The table below lists the density of states near the Fermi level and formation energy of 8 crystals that contain tellurium, calculated with rev-vdW-DF2 in CP2K 2026.2. The mean atomic mass listed in the table is not a calculated result. It follows directly from the chemical formula.

| crystal | DOS within 0.2 eV of the Fermi level (states/eV per atom) | mean atomic mass (u) | formation energy (eV/atom) |
|---|---|---|---|
| NbAlTe2Se2 (P-6m2) | 1.153 | 88.84 | -0.40 |
| Sc2GeTe3Se (R3m) | 0.988 | 89.19 | -0.45 |
| Ta2Te (P4/nmm) | 0.713 | 163.17 | -0.17 |
| Hg4SnTe4Se (R3m) | 0.390 | 151.04 | -0.11 |
| GeSb2Te4 (R-3m) | 0.302 | 118.08 | -0.01 |
| ZrMoTe3Se (P3m1) | 0.300 | 108.16 | -0.63 |
| Sc2Ge2Te5 (R3m) | 0.180 | 97.02 | -0.71 |
| Cd2SnTe2Se (P3m1) | 0.140 | 112.95 | -0.36 |

On the whole, the mean atomic mass is higher where the formation energy is higher, though the tendency is not strict. Comparing NbAlTe2Se2 with ZrMoTe3Se gives a counterexample. The formation energy is higher for NbAlTe2Se2 (-0.40 eV/atom against -0.63 eV/atom), while the mean atomic mass is lower (88.84 u against 108.16 u). The comparison of GeSb2Te4 with Ta2Te gives one more exception. GeSb2Te4 has the higher formation energy (-0.01 eV/atom, against -0.17 eV/atom for Ta2Te), while its mean atomic mass of 118.08 u is nonetheless lower than the 163.17 u found for Ta2Te. Of the crystals in the table, GeSb2Te4 has the highest formation energy (-0.01 eV/atom) and Sc2Ge2Te5 the lowest (-0.71 eV/atom).